Effective electron mass, minimum direct gap and mean nearest-neighbour distance across crystals that contain lutetium

Below, 9 crystals that contain lutetium are compared by their effective electron mass, minimum direct gap and mean nearest-neighbour distance. Every entry is a calculated result, obtained with r2SCAN+rVV10 in VASP 6.6.1.

```
crystal,structure,electron mass (mₑ),minimum direct gap (eV),mean nearest-neighbour distance (Å)
LuMgNO,P4/mmm,0.23,1.272,2.2298
LaLuAl2O6,Imm2,0.81,4.918,1.9717
LuYGaN3,Imm2,0.36,2.196,2.2410
LaLuAl2O6,P4/mmm,0.51,4.201,1.9963
LaLuAl2O6,P-3m1,0.39,4.326,1.9358
Lu2MgO4,I4/mmm,0.50,4.045,1.9983
LuHS,P4/nmm,0.35,0.662,2.4267
LiLuRhSb,F-43m,0.33,1.110,2.8236
Lu2Ge2O5,P-3m1,0.38,0.983,2.2607
```

The table shows a tendency for the minimum direct gap to decrease as the mean nearest-neighbour distance increases. The tendency does not hold for LaLuAl2O6 (Imm2) and LaLuAl2O6 (P-3m1). Of the two, LaLuAl2O6 (Imm2) has the larger mean nearest-neighbour distance, at 1.9717 Å compared with 1.9358 Å. Its minimum direct gap, however, is larger: 4.918 eV compared with 4.326 eV.

The minimum direct gap ranges from 0.662 eV for LuHS to 4.918 eV for LaLuAl2O6 (Imm2). A mean minimum direct gap of 4.482 eV is found for the 3 crystals that contain lanthanum. The rest of the table gives a mean of 1.711 eV.